# Table of calculated Young's modulus and elastic constant C33 for crystals that contain indium

The Young's modulus and elastic constant C33 reported here for 18 crystals that contain indium are calculated values. They were obtained with the unnamed plane-wave code, using PBEsol.

```
crystal,structure,Young's modulus (GPa),C33 (GPa)
Li2GaInS4,I-4,49,61
MgIn,R-3m,51,75
GaIn3Sb2As2,P-4m2,59,73
GaIn3Sb2P2,R3m,69,107
GaIn6As7,R3m,71,107
Al2In4As5P,P3m1,78,126
In6AsP5,P3m1,81,121
Ga2In4As3P3,P3m1,82,124
InCu2BSe4,I-4,83,108
AlIn4P5,R3m,88,132
In3NiCu,P3m1,110,213
Nb8In,I4/mmm,113,254
InNi3,I4/mmm,156,207
YInO3,R32,158,194
AlIn3N4,P3m1,161,274
Ti3In3Ir2,P-62m,194,266
Ba2TaInO6,P4/mmm,217,235
Sc2AlIn2N5,R-3m,300,406
```

The elastic constants C33 and Young's moduli in the table are broadly correlated: crystals with a higher elastic constant C33 mostly show a higher Young's modulus. Counter to this tendency, the Young's modulus of Al2In4As5P (78 GPa) is lower than that of InCu2BSe4 (83 GPa), even though the elastic constant C33 of Al2In4As5P is higher (126 GPa vs 108 GPa). Among the crystals in the table, 5 contain gallium. Their mean elastic constant C33 is 94 GPa, while that of the others is 201 GPa.